Calculated elastic constant C44, elastic constant C13 and Young's modulus for crystals of space group P3m1

The elastic constant C44, elastic constant C13 and Young's modulus tabulated here were calculated for 9 crystals of space group P3m1. The calculations used PET-MAD-S 1.6 and were run in UPET.

| crystal | C44 (GPa) | C13 (GPa) | Young's modulus (GPa) |
|---|---|---|---|
| Cd2HgSeS2 | 12.00 | 39.3 | 40.72 |
| MgZn3Te2Se2 | 17.57 | 28.0 | 56.83 |
| AlGaIn4Sb2As4 | 22.44 | 29.6 | 66.22 |
| Al3Ga3Sb5As | 25.56 | 24.2 | 77.82 |
| Zn4TeS3 | 26.50 | 38.0 | 80.10 |
| Al2InAs3 | 29.93 | 33.8 | 86.01 |
| NbGaN2 | 60.27 | 135.1 | 222.03 |
| Ta3WC2 | 105.86 | 177.9 | 327.14 |
| Ta2VCN2 | 174.61 | 108.2 | 506.74 |

Whether the crystals are listed by elastic constant C44 or by Young's modulus, they appear in identical order.